Crystals of space group R3m: maximum zone-centre phonon frequency without LO shift and shear modulus

The table below lists maximum zone-centre phonon frequency without LO shift and shear modulus for 13 crystals of space group R3m. These are calculated values, obtained with PET-OMat-S+D3(BJ) using UPET.

| crystal | max. phonon at Γ, no LO shift (cm⁻¹) | shear modulus (GPa) |
|---|---|---|
| B4AsP3 | 807 | 144 |
| SiGeSn2 | 332 | 32 |
| YBiSe2S | 249 | 17 |
| LaNbN2Cl2 | 787 | 15 |
| Cd4HgS5 | 295 | 17 |
| NiICl | 238 | 23 |
| BiSb3S6 | 292 | 20 |
| LuTlPI | 262 | 21 |
| As2Te2Se | 226 | 17 |
| Y2ScGaN4 | 612 | 74 |
| Bi2TeSeS | 203 | 18 |
| Ga2TeS | 303 | 16 |
| Mg2AsCl | 331 | 9 |

For these crystals, knowing the maximum zone-centre phonon frequency without LO shift does not help much in guessing the shear modulus. Of all the entries, B4AsP3 comes out with the highest maximum zone-centre phonon frequency without LO shift (807 cm⁻¹) and Bi2TeSeS with the lowest (203 cm⁻¹). The 3 crystals that contain selenium have a mean maximum zone-centre phonon frequency without LO shift of 226 cm⁻¹, while the rest average 426 cm⁻¹.